A table of volume per atom and formation energy for crystals of space group R3m

We calculated the volume per atom and formation energy of 21 crystals of space group R3m with r2SCAN, using VASP. The table shows the results.

```json
[
  {"crystal": "TlGeI3", "volume per atom (Å³)": 43.639, "formation energy (eV/atom)": -0.5926},
  {"crystal": "Cd2Hg3Se2S3", "volume per atom (Å³)": 27.243, "formation energy (eV/atom)": -0.4323},
  {"crystal": "GeSn3Se4", "volume per atom (Å³)": 27.108, "formation energy (eV/atom)": -0.3481},
  {"crystal": "SiGe2Pb", "volume per atom (Å³)": 26.350, "formation energy (eV/atom)": 0.2253},
  {"crystal": "Na2Ti3Cl8", "volume per atom (Å³)": 21.419, "formation energy (eV/atom)": -1.8337},
  {"crystal": "Al4Ga3As6N", "volume per atom (Å³)": 20.987, "formation energy (eV/atom)": -0.4610},
  {"crystal": "Cd3GeS4", "volume per atom (Å³)": 20.557, "formation energy (eV/atom)": -0.5903},
  {"crystal": "ZrHf2AsC", "volume per atom (Å³)": 17.762, "formation energy (eV/atom)": -0.7648},
  {"crystal": "YAsO3", "volume per atom (Å³)": 17.368, "formation energy (eV/atom)": -2.6395},
  {"crystal": "Cu3Ag3Sn2", "volume per atom (Å³)": 16.537, "formation energy (eV/atom)": 0.1066},
  {"crystal": "Si2GeC", "volume per atom (Å³)": 15.877, "formation energy (eV/atom)": 0.3773},
  {"crystal": "GaAuNCl", "volume per atom (Å³)": 15.451, "formation energy (eV/atom)": 0.0212},
  {"crystal": "ZrTiC", "volume per atom (Å³)": 15.184, "formation energy (eV/atom)": -0.7359},
  {"crystal": "HfMoSiC", "volume per atom (Å³)": 14.226, "formation energy (eV/atom)": -0.4176},
  {"crystal": "HfSnO3", "volume per atom (Å³)": 14.218, "formation energy (eV/atom)": -2.7868},
  {"crystal": "Co2Ni2PtSi10", "volume per atom (Å³)": 13.276, "formation energy (eV/atom)": -0.4132},
  {"crystal": "Y2Sc2InN5", "volume per atom (Å³)": 12.971, "formation energy (eV/atom)": -1.6438},
  {"crystal": "BaSrTi2O6", "volume per atom (Å³)": 12.481, "formation energy (eV/atom)": -3.4677},
  {"crystal": "AlGa3TlN5", "volume per atom (Å³)": 12.298, "formation energy (eV/atom)": -0.4704},
  {"crystal": "TaNbVC2", "volume per atom (Å³)": 11.967, "formation energy (eV/atom)": -0.6355},
  {"crystal": "ZrHfAl4C5", "volume per atom (Å³)": 11.883, "formation energy (eV/atom)": -0.5891}
]
```

No clear connection between the volume per atom and the formation energy can be seen in this table.